Calculated defect formation energy and outward shift of the neighbours of point defects in crystals that contain germanium

We calculated the defect formation energy and outward shift of the neighbours of 11 point defects in crystals that contain germanium. The method was PET-OMat-S+D3(BJ), and the program was UPET. The results are in the table.

| crystal | crystal structure | defect | defect formation energy (eV) | mean outward shift of neighbours (Å) |
|---|---|---|---|---|
| Ge5Sn3 | P3m1 | Sn vacancy (site 1 of 3), cell of 31 atoms | 1.9 | −0.5 |
| Si2GeSn3N8 | Pm | Si-on-Sn antisite (site 1 of 3), cell of 28 atoms | −3.1 | −0.3 |
| SiGeO4 | I4_1md | Si-on-Ge antisite, cell of 48 atoms | −3.0 | −0.1 |
| RuGe | CsCl type | Ru-on-Ge antisite, cell of 32 atoms | 1.3 | 0.0 |
| MgAg2GeTe4 | I-42m | Mg-on-Ag antisite, cell of 32 atoms | −1.3 | 0.0 |
| Ba3Ge4 | Cmmm | Ba vacancy (site 2 of 5), cell of 27 atoms | 2.7 | 0.0 |
| Si9Ge3N16 | P1 | Ge-on-Si antisite (site 9 of 9), cell of 28 atoms | 2.6 | 0.1 |
| GeSeS | P3m1 | S vacancy (site 2 of 2), cell of 23 atoms | 1.2 | 0.1 |
| SiGeSn2O8 | P2/m | Sn-on-Si antisite, cell of 48 atoms | 2.5 | 0.2 |
| Mg2HfGeO6 | R3 | Ge vacancy, cell of 39 atoms | 10.5 | 0.3 |
| ZrGeO4 | Cmmm | Ge vacancy, cell of 23 atoms | 10.3 | 0.3 |

We saw a tendency in the table. Where the defect formation energy was higher, the outward shift of the neighbours was mostly larger too. Compare the Sn vacancy in Ge5Sn3 with the Mg-on-Ag antisite in MgAg2GeTe4. The defect formation energy of the Sn vacancy in Ge5Sn3 was 1.9 eV, that of the Mg-on-Ag antisite in MgAg2GeTe4 was −1.3 eV. The outward shift of the neighbours came to −0.5 Å and 0.0 Å. So the outward shift of the neighbours of the Sn vacancy in Ge5Sn3 was smaller, against the tendency. The 3 crystals that contain tin had a mean outward shift of the neighbours of −0.2 Å. The others averaged 0.1 Å. The defects carried no charge. Their energies assumed atoms were exchanged with the pure elements.